# Table of volume per atom and density: crystals of space group Pm

For this table we calculated the volume per atom and density of 9 crystals of space group Pm, using r2SCAN as implemented in VASP. The mean atomic mass column needs no calculation of its own, since the formula fixes it.

| crystal | volume per atom (Å³) | mean atomic mass (u) | density (g/cm³) |
|---|---|---|---|
| CoNiPd2Si4 | 13.252 | 55.4 | 6.9 |
| CoNi7Si4Ge4 | 12.534 | 54.5 | 7.2 |
| HfGe2N4 | 13.754 | 54.3 | 6.6 |
| CoNi2PtB4 | 8.610 | 51.8 | 10.0 |
| Mg2ZnCd5O8 | 14.575 | 50.3 | 5.7 |
| TiNbMo2Si8 | 14.094 | 46.4 | 5.5 |
| Ti3PdSi4 | 14.834 | 45.3 | 5.1 |
| Zr2As3S12N | 25.229 | 44.8 | 2.9 |
| Li4Cd2GeSnS8 | 22.042 | 43.8 | 3.3 |

As a rule of thumb for this set, the larger the volume per atom, the lower the density, with some exceptions. The trend does not hold for Mg2ZnCd5O8 and TiNbMo2Si8. Mg2ZnCd5O8 has a larger volume per atom than TiNbMo2Si8 (14.575 Å³ and 14.094 Å³). Its density of 5.7 g/cm³ is still higher than the 5.5 g/cm³ of TiNbMo2Si8. Why is Mg2ZnCd5O8 denser than TiNbMo2Si8 despite its larger volume per atom? Its atoms are heavier on average (50.3 u against 46.4 u), and that outweighs the extra volume. The volume per atom spans from 8.610 Å³ for CoNi2PtB4 up to 25.229 Å³ for Zr2As3S12N. If you split the table, the 3 crystals that contain cobalt come to a mean volume per atom of 11.465 Å³, compared with 17.421 Å³ for the rest.